## Table of mean nearest-neighbour distance, maximum zone-centre phonon frequency without LO shift and minimum optical phonon frequency for crystals that contain bismuth

This entry covers 11 crystals that contain bismuth. Their mean nearest-neighbour distance, maximum zone-centre phonon frequency without LO shift and minimum optical phonon frequency were calculated with SevenNet-0+D3(BJ), using SevenNet 0.13.0.

```
crystal     structure  mean nearest-neighbour distance (Å)  max. phonon at Γ, no LO shift (cm⁻¹)  min. optical phonon at Γ (cm⁻¹)
AlBiO3           P3m1                               2.0143                                   730                            89.65
Bi2Te2Se         R-3m                               3.0552                                   146                            32.98
BiSbTeSe2        C2/m                               2.8670                                   174                            30.01
Ba2TaBiO6         R-3                               2.1880                                   758                            27.97
PrBiSe2Cl2       P4mm                               2.8078                                   253                           -57.20
LaAl2BiO6         R32                               2.0115                                   738                           -95.20
AuBiAsCl          R3m                               2.5907                                   258                          -102.93
LiBiO2       I4_1/amd                               2.3097                                   317                          -142.76
LaBiO3           Pmm2                               2.3142                                   472                          -156.78
RbLiBi2O6         R32                               2.1880                                   613                          -210.79
LiZr2BiO6      P4/mmm                               2.2210                                   770                          -247.63
```

The largest mean nearest-neighbour distance here is 3.0552 Å, for Bi2Te2Se. The smallest is 2.0115 Å, for LaAl2BiO6. Where the mean nearest-neighbour distance is larger, the maximum zone-centre phonon frequency without LO shift is mostly lower. LiZr2BiO6 and AlBiO3 do not fit the tendency. The mean nearest-neighbour distance is 2.2210 Å for LiZr2BiO6 and 2.0143 Å for AlBiO3. The maximum zone-centre phonon frequency without LO shift is 770 cm⁻¹ for LiZr2BiO6 and 730 cm⁻¹ for AlBiO3, so the maximum zone-centre phonon frequency without LO shift of LiZr2BiO6 is higher. A negative phonon frequency in this table is to be read as an imaginary one. Where it occurs, this form of the structure is not stable.